The longitudinal speed of sound and c-axis lattice thermal conductivity at 300 K of 9 crystals that contain germanium have been calculated with PET-OMAD-S, using UPET. The results are collected in the following table.

```
crystal,structure,longitudinal speed of sound (km/s),c-axis lattice thermal conductivity at 300 K (W/(m K))
ZnGeAs2,I-42d,4.64,16
GeSe,R3m,3.64,4
Si4GeSn,I-4m2,5.75,18
Si3Ge,R3m,6.80,54
MgAl2GeN4,I-4,8.91,75
Si9Ge,I-4,7.54,37
ZnAg2GeTe4,I-4,3.37,1
GeO2,I-42d,3.85,11
ZrGeC2,P3m1,6.21,24
```

A tendency is seen for the c-axis lattice thermal conductivity at 300 K to rise with the longitudinal speed of sound: a higher longitudinal speed of sound mostly goes with a higher c-axis lattice thermal conductivity at 300 K. One exception is given by Si9Ge, whose longitudinal speed of sound (7.54 km/s) is higher than that of Si3Ge (6.80 km/s) while its c-axis lattice thermal conductivity at 300 K (37 W/(m K)) is lower than that of Si3Ge (54 W/(m K)). The c-axis lattice thermal conductivity at 300 K ranges from 1 W/(m K) for ZnAg2GeTe4 to 75 W/(m K) for MgAl2GeN4.